**Crystals that contain potassium and their band gaps**

We consider here 11 crystals that contain potassium, whose band gaps were computed with WC in FLEUR and are listed in the table that follows. Structural relaxation had been carried out in advance with PBEsol. The mean atomic mass depends only on the formula and is therefore not a calculated quantity.

```
crystal,structure,band gap (eV),mean atomic mass (u)
KLi3,Fm-3m,0.0,15
KLi,CsCl type,0.0,23
K2PdH4,I4/mmm,2.7,27
KF,rock salt,6.3,29
KSbF6,Fm-3m,5.5,34
KAsS2,R-3m,1.0,45
KLaRu2O6,P4/mmm,0.0,48
K3IO,Pm-3m,1.1,52
K2AgAuO4,P-1,0.3,56
K4TeSe,P4/mmm,2.1,60
CsK,P4/mmm,0.0,86
```

As far as these crystals are concerned, the mean atomic mass and the band gap seem to vary independently.